**Gap between filled and empty levels and maximum atomic spin moment across point defects in crystals that contain antimony, as calculated**

Using HSE06 as implemented in VASP 6.6.1, we computed the gap between filled and empty levels and maximum atomic spin moment of 8 point defects in crystals that contain antimony, and the table shows them side by side. The structures themselves come from an earlier relaxation with PBEsol.

```
crystal   crystal structure                                             defect  gap between filled and empty levels (eV)  max. spin moment of an atom (μB)
Ba2SbI                 P3m1                 Sb-on-I antisite, cell of 36 atoms                                     0.544                              0.57
Sb2S3                     –                  Sn-doped, sheet, cell of 30 atoms                                     0.646                              0.26
Rb3Sb              P6_3/mmc                         Sn-doped, cell of 24 atoms                                     0.201                              0.25
Al6SbAs5               P31m  Al-on-As antisite (site 1 of 2), cell of 36 atoms                                     0.361                              0.16
Al3Sb2As               P3m1         Sb vacancy (site 4 of 4), cell of 35 atoms                                     0.000                              0.07
Li6SbAs                R-3m                       As vacancy, cell of 31 atoms                                     0.000                              0.02
K3Au3Sb2               R-3m                       Sb vacancy, cell of 31 atoms                                     0.171                              0.02
GaInSb2                P3m1                Sb-on-In antisite, cell of 36 atoms                                     0.000                              0.00
```

Where the maximum atomic spin moment is larger, the gap between filled and empty levels is usually larger too. One pair that goes against it is the Sb vacancy in Al3Sb2As and the Sb vacancy in K3Au3Sb2. Although the Sb vacancy in Al3Sb2As has the larger maximum atomic spin moment, 0.07 μB compared with 0.02 μB, its gap between filled and empty levels of 0.000 eV is smaller than the 0.171 eV of the Sb vacancy in K3Au3Sb2.